## Calculated extinction coefficient at 589 nm, density and mean nearest-neighbour distance of crystals that contain arsenic

None of the numbers below were measured. The extinction coefficient at 589 nm, density and mean nearest-neighbour distance of these 9 crystals that contain arsenic were calculated with r2SCAN in VASP 6.6.1.

| crystal | structure | extinction coefficient at 589 nm | density (g/cm³) | mean nearest-neighbour distance (Å) |
|---|---|---|---|---|
| GaBSbAs | Pmm2 | 0.44 | 5.60 | 2.294 |
| BAs | zinc blende | 0.00 | 5.19 | 2.073 |
| ScAg2AsS4 | P2/m | 1.72 | 5.02 | 2.629 |
| AlGa4In3As8 | Pm | 0.38 | 5.22 | 2.495 |
| Mg2SiSnAs4 | I-4 | 0.32 | 4.04 | 2.457 |
| CsCd4AsN2 | P4/mmm | 1.15 | 6.29 | 2.565 |
| Mg2AsP7 | P1 | 0.31 | 2.81 | 2.277 |
| Cd2Cu2AsP | P-6m2 | 2.46 | 7.11 | 2.537 |
| BaSrAs2O6 | Cm | 0.01 | 5.21 | 1.931 |

No crystal in the table exceeds the extinction coefficient at 589 nm of Cd2Cu2AsP, at 2.46, and none falls below that of BAs, at 0.00. A higher extinction coefficient at 589 nm mostly comes with a larger mean nearest-neighbour distance. Compare GaBSbAs with AlGa4In3As8. GaBSbAs has a higher extinction coefficient at 589 nm, 0.44 against 0.38, and still its mean nearest-neighbour distance, at 2.294 Å, is smaller than that of AlGa4In3As8, at 2.495 Å.